### Table of electron affinity and ionisation energy for films that contain cadmium

For each of 9 films that contain cadmium, the table gives electron affinity and ionisation energy. The values come from calculations with PBE+D3(BJ), carried out in VASP 6.6.1. Lattice parameters and atomic positions come from an earlier relaxation with PBEsol.

| crystal | crystal structure | film | electron affinity (eV) | ionisation energy (eV) |
|---|---|---|---|---|
| SrCdSbF(100) | P4/nmm | 6.6 Å | 2.95 | 3.1 |
| CdZnS2(11-20) | P3m1 | 5.9 Å | 3.73 | 6.1 |
| Cd3Te2Se(100) | I-4m2 | 6.7 Å | 3.87 | 5.2 |
| CdTe(10-10) | P3_121 | 13.1 Å | 3.90 | 4.5 |
| ZnCd2SeS2(100) | Imm2 | 6.1 Å | 3.94 | 5.8 |
| ZnCd4Se3S2(100) | Imm2 | 8.3 Å | 4.16 | 5.8 |
| CdSe(110) | zinc blende | 10.8 Å | 4.34 | 5.6 |
| Cd2PCl(11-20) | P3m1 | 8.6 Å | 4.36 | 5.3 |
| CdGeAs2(110) | I-42d | 8.4 Å | 4.36 | 4.9 |

CdTe(10-10) and ZnCd2SeS2(100) have nearly the same electron affinity (3.90 eV and 3.94 eV), but their ionisation energy differs clearly: 4.5 eV and 5.8 eV. The data give no consistent trend of ionisation energy with electron affinity.